In the following table, 9 films that contain cadmium are compared by their ionisation energy, surface energy and minimum direct gap, as calculated with PBE+D3(BJ) in SIESTA 5.4.2.

```
crystal         crystal structure    film  ionisation energy (eV)  surface energy (J/m²)  minimum direct gap (eV)
MgCdSeS(11-20)               P3m1   4.2 Å                   6.256                  0.552                     2.94
CdSe(11-20)              wurtzite   4.3 Å                   6.003                  0.409                     2.34
CdZnS2(11-20)                 R3m   8.0 Å                   6.138                  0.594                     2.20
Cd2SeS(11-20)                P3m1   6.4 Å                   5.958                  0.500                     2.01
HgCdTe2(11-20)                R3m   4.6 Å                   5.118                  0.359                     1.87
CdHgS2(11-20)                P3m1   6.3 Å                   5.945                  0.483                     1.83
CdS(10-10)               wurtzite   7.2 Å                   6.042                  0.517                     1.79
ZnCdTe2(11-20)                R3m   9.0 Å                   5.232                  0.422                     1.78
ZnCdO2(11-20)                 R3m  10.1 Å                   5.526                  1.048                     0.79
```

There is a general tendency for the ionisation energy to be higher when the minimum direct gap is larger. The tendency does not hold for Cd2SeS(11-20) and CdS(10-10): Cd2SeS(11-20) has the larger minimum direct gap of the two, 2.01 eV against 1.79 eV, but its ionisation energy, 5.958 eV, is lower than that of CdS(10-10), 6.042 eV.